# Calculated density and mean nearest-neighbour distance of crystals of two elements

For 11 crystals of two elements, the density and mean nearest-neighbour distance were calculated with EAM using LAMMPS, and the results are collected below. The mean atomic mass is taken from the formulas. It is not an output of the calculations.

\begin{tabular}{lrrrr}
\hline
crystal & structure & density (g/cm³) & mean nearest-neighbour distance (Å) & mean atomic mass (u) \\
\hline
TaAu3 & Fm-3m & 17.806 & 2.8593 & 192.96 \\
NiPt & CsCl type & 17.107 & 2.5198 & 126.89 \\
AgPt & I4\_1/amd & 16.528 & 2.7692 & 151.48 \\
Pd2Pt & Immm & 15.429 & 2.7364 & 135.97 \\
Ag3Au & Pmmn & 12.780 & 2.8525 & 130.15 \\
FePd & R-3m & 10.145 & 2.6484 & 81.13 \\
Co5Ag2 & R-3m & 9.272 & 2.5352 & 72.92 \\
FeCo & CsCl type & 8.379 & 2.4537 & 57.39 \\
MgAg2 & P6\_3/mmc & 6.820 & 2.8764 & 80.02 \\
Al2Cu & I4\_1/amd & 4.391 & 2.5636 & 39.17 \\
Al5Ag & Pmmm & 4.033 & 2.8525 & 40.46 \\
\hline
\end{tabular}

The density is highest for TaAu3, at 17.806 g/cm³, and lowest for Al5Ag, at 4.033 g/cm³. The density is usually higher where the mean atomic mass is higher.

Exceptions exist. One is Pd2Pt, whose mean atomic mass of 135.97 u is higher than the 126.89 u of NiPt, while its density of 15.429 g/cm³ is lower than the 17.107 g/cm³ of NiPt. Density is mean atomic mass over volume per atom, so the heavier atoms of Pd2Pt are more than offset by their larger volume per atom (14.634 Å³ against 12.317 Å³). For this reason Pd2Pt is less dense than NiPt. The 3 crystals that contain platinum have a mean density of 16.355 g/cm³, the others one of 9.203 g/cm³.